### Computed formation energy and net spin moment per atom for crystals that contain iron

The values in this table come from PBE calculations in GPAW and cover the formation energy and net spin moment per atom of 12 crystals that contain iron. The formula alone fixes the mean atomic mass, so this column is not a calculated result.

```
crystal	structure	mean atomic mass (u)	formation energy (eV/atom)	net moment per atom (μB)
Fe2SnPbO6	R3	53.4	-1.2421	0.000
FeO	NiAs type	35.9	-0.8143	1.999
Fe3NiO4	Pm-3m	36.3	-0.7425	1.750
MnFeCoS4	Imma	42.6	-0.4420	0.630
Fe3Pt2	Immm	111.5	-0.1485	1.845
Nb2CrFe	P4/mmm	73.4	-0.0408	0.126
MnFe2Ni3	Pmma	57.1	-0.0256	1.570
Fe2Re	P6_3/mmc	99.3	-0.0005	0.687
FeCo7	P4/mmm	58.5	0.0192	1.751
Fe2Co7Ni	P3m1	58.3	0.0367	1.682
MnFe3	Cmmm	55.6	0.0418	1.817
Fe3W3Ge2	Pmmm	108.0	0.1705	0.733
```

The net spin moment per atom ranges from 0.000 μB for Fe2SnPbO6 to 1.999 μB for FeO. Sorting by formation energy leaves the net spin moment per atom without a recognizable pattern.